**Formation energy and minimum direct gap for a set of crystals that contain tin**

The table lists 19 crystals that contain tin together with their formation energy and minimum direct gap, calculated with r2SCAN+rVV10 in the unnamed code.

| crystal | structure | formation energy (eV/atom) | minimum direct gap (eV) |
|---|---|---|---|
| SnPbO3 | cubic perovskite | -1.63 | 3.461 |
| GeSn2Se2S | P3m1 | -0.36 | 0.302 |
| SnC | zinc blende | 0.68 | 0.994 |
| TaSn2BiO6 | Pmm2 | -1.79 | 2.000 |
| MgGe2SnO5 | P3m1 | -1.48 | 0.598 |
| NbSn2BiO6 | Amm2 | -1.79 | 2.729 |
| Mg4SiGeSn2O12 | R3 | -2.49 | 3.816 |
| HfTiSn2O6 | Pmm2 | -2.61 | 1.788 |
| SnBiSbTe4 | R3m | -0.22 | 0.545 |
| CaZnSn2O4 | P4mm | -1.78 | 2.018 |
| SiSn2PbO8 | P2 | -1.86 | 1.577 |
| Zr2GeSnO8 | I-4 | -2.84 | 4.370 |
| Zr2TiSnO8 | I-42m | -3.15 | 2.686 |
| SnTe | Pnma | -0.27 | 0.763 |
| Ge2SnN4 | Imma | -0.01 | 1.228 |
| SnC | wurtzite | 0.67 | 1.186 |
| ZrSnS4 | P2/m | -1.17 | 0.960 |
| Y2SiSnO7 | Cm | -3.12 | 4.512 |
| SnBiSbTe4 | C2/m | -0.23 | 0.540 |

Crystals with a higher formation energy tend to have a smaller minimum direct gap. An exception is SnC (zinc blende) compared with GeSn2Se2S. Although SnC (zinc blende) has the higher formation energy, 0.68 eV/atom against -0.36 eV/atom, its minimum direct gap of 0.994 eV is larger than the 0.302 eV of GeSn2Se2S. A mean minimum direct gap of 2.687 eV is found for the 11 crystals that contain oxygen, and one of 0.815 eV for the rest. The calculations do not show which of these crystals can actually be prepared. Some have been described only theoretically.